**Mean nearest-neighbour distance and minimum optical phonon frequency of crystals of the NiAs type**

I ran 16 crystals of the NiAs type through GPAW 26.7.0 at the PBEsol level. The table gives their mean nearest-neighbour distance and minimum optical phonon frequency.

```
crystal	mean nearest-neighbour distance (Å)	min. optical phonon at Γ (cm⁻¹)
CoTe	2.5735	105.47
CoB	1.9578	283.25
MoN	2.1566	134.06
FePd	2.6452	72.88
RhBi	2.7650	102.93
RhB	2.1215	211.07
CoCu	2.4627	88.78
IrSn	2.6863	106.02
TaN	2.2219	121.31
ZnAu	2.6447	81.61
MnBi	2.8124	92.00
NbN	2.1894	177.67
TiAs	2.5774	190.31
CdS	2.7126	60.10
NiTe	2.6062	99.09
HfN	2.2561	131.51
```

There is a rough inverse trend. A higher minimum optical phonon frequency mostly comes with a smaller mean nearest-neighbour distance. The trend breaks for IrSn and CoCu. Their minimum optical phonon frequencies are 106.02 cm⁻¹ and 88.78 cm⁻¹, their mean nearest-neighbour distances 2.6863 Å and 2.4627 Å. So IrSn has the higher minimum optical phonon frequency but a larger mean nearest-neighbour distance. RhBi does not follow the tendency either, compared with ZnAu. Its minimum optical phonon frequency is higher, at 102.93 cm⁻¹ against 81.61 cm⁻¹. Its mean nearest-neighbour distance is larger, though, at 2.7650 Å against 2.6447 Å. Of all these crystals, MnBi has the largest mean nearest-neighbour distance and CoB the smallest. The values are 2.8124 Å and 1.9578 Å.